## Computed densities of states near the Fermi level of crystals of two elements

For 8 crystals of two elements, we calculated the densities of states near the Fermi level with PW91, using FLEUR MaX-R8.1. The results are collected in the table. For the structure relaxation, r2SCAN was used, which is not the method behind the values shown here. Unlike the other columns, the mean atomic mass comes straight from the formula and not from the calculations.

```
crystal           mean atomic mass (u)  DOS within 0.2 eV of the Fermi level (states/eV per atom)
Al2Cu (I4/mmm)                   39.17                                                      0.348
Ru2Mo (I4/mmm)                   99.36                                                      1.287
TiMo7 (P2/m)                     89.94                                                      0.554
ZnAg (CsCl type)                 86.62                                                      0.244
SrGa2 (P6/mmm)                   75.69                                                      0.437
LaIn2 (Imma)                    122.85                                                      0.771
RhRu2 (C2/c)                    101.68                                                      0.893
Li3In2 (R-3m)                    50.09                                                      0.211
```

The density of states near the Fermi level ranges from 0.211 states/eV per atom for Li3In2 to 1.287 states/eV per atom for Ru2Mo. On the whole, the density of states near the Fermi level rises with the mean atomic mass: where the mean atomic mass is higher, the density of states near the Fermi level is mostly higher too. LaIn2 and Ru2Mo go against this tendency. The mean atomic mass is 122.85 u for LaIn2 and 99.36 u for Ru2Mo, so it is higher for LaIn2, but the density of states near the Fermi level of LaIn2 is lower: 0.771 states/eV per atom compared with 1.287 states/eV per atom.